Calculated minimum optical phonon frequency, mean nearest-neighbour distance and longitudinal speed of sound of crystals that contain copper

Calculated values of the minimum optical phonon frequency, mean nearest-neighbour distance and longitudinal speed of sound are given below for 16 crystals that contain copper. They were obtained with SevenNet-l3i5+D3(BJ), using SevenNet 0.13.0. Unlike the other quantities, the mean atomic mass follows from the formula and is not a calculated result.

```
crystal     structure  min. optical phonon at Γ (cm⁻¹)  mean nearest-neighbour distance (Å)  mean atomic mass (u)  longitudinal speed of sound (km/s)
ScAlCu2O4        P2/m                               52                                1.882                    33                                 6.9
ScAlCu2O4        C2/m                               98                                1.884                    33                                 6.9
AlGaCu2O4        P2/m                               21                                1.884                    36                                 6.6
AlGaCu2O4       P-3m1                               58                                1.886                    36                                 6.7
ScGaCu2O4        C2/m                               94                                1.892                    38                                 6.2
ScGaCu2O4       P-3m1                               49                                1.894                    38                                 6.4
AlInCu2O4        P2/m                               21                                1.896                    42                                 6.3
AlInCu2O4        Imm2                               42                                1.897                    42                                 6.3
AlInCu2O4        C2/m                              103                                1.898                    42                                 6.2
LaAlCu2O4        C2/m                               97                                1.903                    45                                 5.6
Cr2CuAgO4        C2/m                               74                                1.955                    42                                 5.6
Ga2InCuO4       P-6m2                               29                                1.987                    48                                 5.4
AlCuNCl          P3m1                               78                                2.014                    35                                 6.7
CeCuSiH         P-3m1                               84                                2.115                    58                                 5.1
CeCuSnH         P-3m1                               79                                2.174                    81                                 4.1
In2Cu2Se3S         C2                               48                                2.380                    78                                 4.0
```

As a rule, though not without exceptions, the crystals with the higher longitudinal speeds of sound are those with the lower mean atomic masses. An exception is provided by AlInCu2O4 (P2/m) and ScGaCu2O4 (C2/m). The longitudinal speed of sound is higher for AlInCu2O4 (P2/m), at 6.3 km/s compared with 6.2 km/s, yet the mean atomic mass of AlInCu2O4 (P2/m) is higher, at 42 u compared with 38 u. Of the crystals listed, 12 contain oxygen. Their mean longitudinal speed of sound is 6.3 km/s, against 5.0 km/s for the others.